This file holds density of states near the Fermi level, net spin moment per atom and degree of spin polarisation near the Fermi level for 7 crystals of space group R-3m that contain cobalt. The values come from revTPSS calculations run in VASP. The crystal structures were relaxed with PBEsol before these calculations.

| crystal | DOS within 0.2 eV of the Fermi level (states/eV per atom) | net moment per atom (μB) | degree of spin polarisation (%) |
|---|---|---|---|
| FeCo3 | 0.9 | 1.87 | 63 |
| CoNi | 1.1 | 1.14 | 71 |
| CoPt | 1.0 | 1.06 | 62 |
| Co2RhIr | 1.4 | 1.00 | 19 |
| Co2Cu3 | 0.5 | 0.65 | 36 |
| Al3Co | 0.5 | 0.15 | 23 |
| InCo3BiS2 | 0.3 | 0.14 | 60 |

Crystals with a larger net spin moment per atom mostly have a higher density of states near the Fermi level as well. There are exceptions. The trend does not hold for FeCo3 and Co2RhIr. Net spin moment per atom: 1.87 μB for FeCo3, 1.00 μB for Co2RhIr. Density of states near the Fermi level: 0.9 states/eV per atom for FeCo3, 1.4 states/eV per atom for Co2RhIr. So FeCo3 has the larger net spin moment per atom, but its density of states near the Fermi level is lower. Among these crystals, the net spin moment per atom of FeCo3 is largest, at 1.87 μB. The net spin moment per atom of InCo3BiS2 is smallest, at 0.14 μB.